Using VASP, PBE+D4 calculations were carried out for 8 crystals that contain iodine. The table holds their calculated minimum direct gaps. The geometries came from an earlier relaxation with PBE+D3(BJ). The mean atomic masses were derived from the formulas alone.

```json
[
  {"crystal": "LaBiI2O2", "structure": "P4mm", "minimum direct gap (eV)": 1.9, "mean atomic mass (u)": 105.6},
  {"crystal": "BiSbS2I2", "structure": "Pmn2_1", "minimum direct gap (eV)": 1.6, "mean atomic mass (u)": 108.1},
  {"crystal": "CdI2", "structure": "P6_3mc", "minimum direct gap (eV)": 2.3, "mean atomic mass (u)": 122.1},
  {"crystal": "InTeI", "structure": "P2_1/c", "minimum direct gap (eV)": 1.0, "mean atomic mass (u)": 123.1},
  {"crystal": "BiSbSe2I2", "structure": "P2_1/m", "minimum direct gap (eV)": 1.4, "mean atomic mass (u)": 123.7},
  {"crystal": "SbTeI", "structure": "P2_1/c", "minimum direct gap (eV)": 0.8, "mean atomic mass (u)": 125.4},
  {"crystal": "AuTeI", "structure": "P2_1/c", "minimum direct gap (eV)": 0.9, "mean atomic mass (u)": 150.5},
  {"crystal": "BiTeI", "structure": "P2_1/c", "minimum direct gap (eV)": 1.1, "mean atomic mass (u)": 154.5}
]
```

The mean atomic mass mostly fell as the minimum direct gap rose across the table. BiTeI (minimum direct gap 1.1 eV, mean atomic mass 154.5 u) and SbTeI (minimum direct gap 0.8 eV, mean atomic mass 125.4 u) did not fit: the crystal with the larger minimum direct gap had the higher mean atomic mass. The largest minimum direct gap in the table belonged to CdI2 (2.3 eV), the smallest to SbTeI (0.8 eV). The calculations gave no information on whether each crystal can actually be made. Some of them exist only on paper.